This table reports the surface energy and mean nearest-neighbour distance of 10 films with (010) faces that contain cobalt, calculated with MEAM using LAMMPS.

```
crystal	crystal structure	film	surface energy (J/m²)	mean nearest-neighbour distance (Å)
Fe5Co(010)	Cmmm	8.0 Å	2.3	2.4380
Fe3Co(010)	Cmmm	5.9 Å	2.3	2.4307
Fe3Co2Ni(010)	Cmmm	5.8 Å	2.3	2.4482
Fe2Co(010)	Fmmm	4.0 Å	2.3	2.3863
FeCo(010)	P2_1/m	9.9 Å	2.2	2.4066
MnFe2Co(010)	Imm2	6.0 Å	2.1	2.4319
Fe3CoNi2(010)	C2/m	3.6 Å	2.1	2.4014
MnFeCo2(010)	Imm2	4.0 Å	2.0	2.4007
Al3CoNi2(010)	P2_1/m	8.0 Å	1.5	2.4333
Al6Co(010)	Immm	3.8 Å	0.9	2.4929
```

- Across the table, the mean nearest-neighbour distance ranges from 2.3863 Å for Fe2Co(010) to 2.4929 Å for Al6Co(010).
- Comparing the mean nearest-neighbour distance with the surface energy across the table reveals no systematic trend.
- The crystals MnFe2Co(010) and Al3CoNi2(010) have almost the same mean nearest-neighbour distance, 2.4319 Å and 2.4333 Å, but clearly different values of surface energy, 2.1 J/m² and 1.5 J/m².